## Maximum atomic spin moments across crystals of space group R-3m

Calculated maximum atomic spin moments for 6 crystals of space group R-3m follow. Method: WC, program: SIESTA. Before this step, each structure was relaxed with PBEsol. Mean atomic mass is not a calculated result. It follows from the formula.

```
crystal     mean atomic mass (u)  max. spin moment of an atom (μB)
Na2TaMn3O8                  37.1                             3.706
Na2NbMn3O8                  30.8                             3.628
Na2VMn3O8                   27.8                             2.803
Ba3Mn2O8                    50.0                             1.546
NiCu                        61.1                             0.201
HfVO4                       48.9                             1.083
```

Maximum atomic spin moment is largest for Na2TaMn3O8, at 3.706 μB, and smallest for NiCu, at 0.201 μB. Crystals with a higher mean atomic mass mostly have a smaller maximum atomic spin moment.

Na2TaMn3O8 and Na2VMn3O8 break the pattern. Mean atomic mass: 37.1 u for Na2TaMn3O8, 27.8 u for Na2VMn3O8. Maximum atomic spin moment: 3.706 μB for Na2TaMn3O8, 2.803 μB for Na2VMn3O8, so the maximum atomic spin moment of Na2TaMn3O8 is larger. In the series Na2VMn3O8 2.803 μB, Na2NbMn3O8 3.628 μB, Na2TaMn3O8 3.706 μB, each step down the group gives a higher value of maximum atomic spin moment. For the 3 crystals that contain sodium, the mean maximum atomic spin moment comes to 3.379 μB. The other crystals give 0.943 μB.